### The distance to the site's neighbours and change in volume per atom of selected point defects in crystals that contain silver, as calculated

Each row of the table corresponds to one of 10 point defects in crystals that contain silver and gives its distance to the site's neighbours and change in volume per atom. The values were calculated with PET-MAD-S 1.6 using UPET.

| crystal | crystal structure | defect | mean distance to neighbours (Å) | change in volume (%) |
|---|---|---|---|---|
| Li3Ag3BrCl5 | P3m1 | Mg-doped, cell of 36 atoms | 2.6144 | −0.1 |
| GaAgSe2 | I-42d | 12.5% Cd | 2.6840 | 0.9 |
| LiAg3 | I4/mmm | 6.67% Ni | 2.7813 | −2.6 |
| Ag | P6_3/mmc | 25% Pt | 2.8661 | −4.4 |
| CuAg2Sn | Pm | 25% Au | 2.9311 | 2.6 |
| Al5Ag | C2/m | Sn-doped, cell of 36 atoms | 2.9352 | 1.8 |
| AgAu | WC type | 12.5% Cd | 2.9352 | 0.6 |
| Ag3Sb | Pmm2 | 8.33% Cd | 3.0629 | 1.5 |
| SrAg4BiSb | R3m | Cd-doped, cell of 28 atoms | 3.2040 | 0.8 |
| Zr5AgSb3 | P6_3/mcm | 10% Hf | 3.2339 | −0.3 |

In this table, the distance to the site's neighbours and the change in volume per atom show no clear relation to each other.